We calculated the band gap on the k-point mesh and maximum atomic spin moment of 10 crystals that contain iron with PBE+U, using VASP, and collected the results in the table. A gap below 0.1 eV counts as zero.

```
crystal      structure  gap on the k-point mesh (eV)  max. spin moment of an atom (μB)
Fe2PbO3         P2_1/m                           2.5                               3.7
FeCo5O8           R-3m                           1.7                               4.3
Fe2MoO4           Imma                           1.6                               4.2
TiFeSbO6        P4_2nm                           1.6                               4.3
ZnFe11O16        P-4m2                           1.2                               4.3
La4Fe2NiO10     I4/mmm                           0.3                               4.3
Fe4Hg3O6F6       I-42m                           0.2                               4.1
FeCu2F6       P4_2/mnm                           0.0                               4.4
GdFe11W           Imm2                           0.0                               7.0
Eu3Ga2Fe6        Im-3m                           0.0                               6.8
```

Where the maximum atomic spin moment is larger, the band gap on the k-point mesh is usually smaller. Not every pair follows this. For FeCo5O8 and Fe4Hg3O6F6 the maximum atomic spin moment is 4.3 μB and 4.1 μB, and the band gap on the k-point mesh is 1.7 eV and 0.2 eV, so FeCo5O8 has the larger maximum atomic spin moment but the larger band gap on the k-point mesh. Averaged over the 7 crystals that contain oxygen, the band gap on the k-point mesh is 1.3 eV. The remaining crystals average 0.0 eV.